The density of states near the Fermi level and defect formation energy given here for 17 point defects in crystals that contain silicon are results of LDA calculations run in Quantum ESPRESSO.

```
crystal     crystal structure                                                                        defect  DOS within 0.4 eV of the Fermi level (states/eV per atom)  defect formation energy (eV)
Ti3V2Si3             P6_3/mcm                                                   V vacancy, cell of 31 atoms                                                       0.67                          2.88
Ta2Si                  I4/mcm                                                  Ta vacancy, cell of 23 atoms                                                       0.58                          2.29
La3Si3Sb                P-6m2                                              C interstitial, cell of 29 atoms                                                       0.52                          1.34
HfTiW2Si4                Pmm2                                           Ti-on-Hf antisite, cell of 32 atoms                                                       0.50                         −0.21
Mo3Si                   Pm-3n                                              N interstitial, cell of 33 atoms                                                       0.49                          1.62
TiNiSi2                P4/mmm                                           Si-on-Ni antisite, cell of 32 atoms                                                       0.48                          0.91
Hf2Si                  I4/mcm                                              H interstitial, cell of 25 atoms                                                       0.40                         −1.12
Hf3Si3P8                 Imm2                                              P interstitial, cell of 29 atoms                                                       0.37                          0.75
TiPd2PtSi4                 Pm                            Si-on-Pd antisite (11-fold site), cell of 32 atoms                                                       0.36                          1.29
Co2NiSi6                P-3m1                                   Si vacancy (next to 4 Co), cell of 35 atoms                                                       0.29                          2.87
PdPtSi2                Pmn2_1  Si-on-Pt antisite, +1.6% biaxial strain in the (001) plane, cell of 32 atoms                                                       0.29                          3.07
NiSi2                fluorite                                           Si-on-Ni antisite, cell of 24 atoms                                                       0.28                          1.78
NiPtSi2                  P4mm                                                  Ni vacancy, cell of 31 atoms                                                       0.28                          1.91
Si2GeC                    R3m                             Ge-on-Si antisite (4-fold site), cell of 28 atoms                                                       0.26                          0.54
CoNi3Si8                 Pmmm                                    Ni vacancy (site 2 of 2), cell of 23 atoms                                                       0.26                          2.72
SiGe2Sn                   R3m                                    Sn vacancy (site 1 of 2), cell of 31 atoms                                                       0.24                          1.84
ZnSiAsP                   R3m                                           As-on-Zn antisite, cell of 28 atoms                                                       0.18                          1.98
```

Within this table, the defect formation energy cannot be read from the density of states near the Fermi level. The 3 crystals that contain hafnium have a mean defect formation energy of −0.19 eV. The others have a mean defect formation energy of 1.93 eV. The defect formation energy ranges from −1.12 eV for the H interstitial in Hf2Si to 3.07 eV for the Si-on-Pt antisite in PdPtSi2.